For 8 crystals that contain barium, the effective electron mass and band gap were computed at the LDA level in Quantum ESPRESSO and are listed here. The crystal structures had been relaxed with r2SCAN before these calculations. Unlike the other columns, the mean atomic mass followed directly from the formula.

| crystal | structure | mean atomic mass (u) | electron mass (mₑ) | band gap (eV) |
|---|---|---|---|---|
| Ba4ClF7 | Pm | 60 | 0.477 | 5.63 |
| BaZr2PbO6 | Pmm2 | 62 | 0.683 | 3.29 |
| Ba2H3NO6 | P-62m | 32 | 3.417 | 2.69 |
| Ba2HfTiO6 | P4mm | 60 | 0.652 | 2.40 |
| Ba2TiSnO6 | P4/mmm | 54 | 0.394 | 2.40 |
| Ba2ZrTiO6 | P4/mmm | 51 | 0.594 | 2.20 |
| Ba2TiPbO6 | P4/mmm | 63 | 0.295 | 0.71 |
| BaCu2S2 | I4/mmm | 66 | 0.203 | 0.41 |

The effective electron mass ranged from 0.203 mₑ for BaCu2S2 to 3.417 mₑ for Ba2H3NO6. Crystals with a larger band gap mostly had a larger effective electron mass as well, though not in every case. Ba4ClF7 and Ba2H3NO6 went against the tendency. The band gap was larger for Ba4ClF7 (5.63 eV) than for Ba2H3NO6 (2.69 eV), while the effective electron mass of Ba4ClF7 (0.477 mₑ) was smaller than that of Ba2H3NO6 (3.417 mₑ).

As a rule, LDA band gaps are smaller than measured ones.